For 7 films with (100) faces, the electron affinity, surface energy relative to the bulk and H2, ionisation energy and minimum direct gap were calculated with PBEsol using GPAW 26.7.0, and the results are gathered in the following table.

```
crystal,crystal structure,film,electron affinity (eV),surface energy against bulk and H2 (J/m²),ionisation energy (eV),minimum direct gap (eV)
SiGe2(100),Imma,"4.0 Å, H-capped",2.900,0.3,4.94,2.035
SiGe(100),Imm2,"3.9 Å, H-capped",2.954,0.3,4.98,2.021
Si3Ge(100),Fmm2,"5.8 Å, H-capped",3.484,0.2,5.07,1.829
GeSn(100),Pmma,"4.3 Å, H-capped",3.445,0.4,4.86,1.775
Si5C(100),I-4m2,"3.6 Å, H-capped",3.481,-0.1,4.31,0.825
SiSn(100),Pmm2,"14.7 Å, H-capped",3.674,0.2,4.41,0.733
SiGe3Sn2(100),Imm2,"6.3 Å, H-capped",3.786,0.3,4.51,0.724
```

The largest minimum direct gap in the table is found for SiGe2(100), namely 2.035 eV, and the smallest for SiGe3Sn2(100), namely 0.724 eV. The minimum direct gap and the electron affinity tend to run in opposite directions here: a larger minimum direct gap usually goes together with a smaller electron affinity. The comparison between Si3Ge(100) and GeSn(100) does not fit this picture. The minimum direct gap of Si3Ge(100) is 1.829 eV, larger than the 1.775 eV of GeSn(100), but the electron affinity of Si3Ge(100) is larger, at 3.484 eV compared with 3.445 eV. Taken as a group, the 3 crystals that contain tin show a mean minimum direct gap of 1.077 eV, compared with 1.677 eV for the others.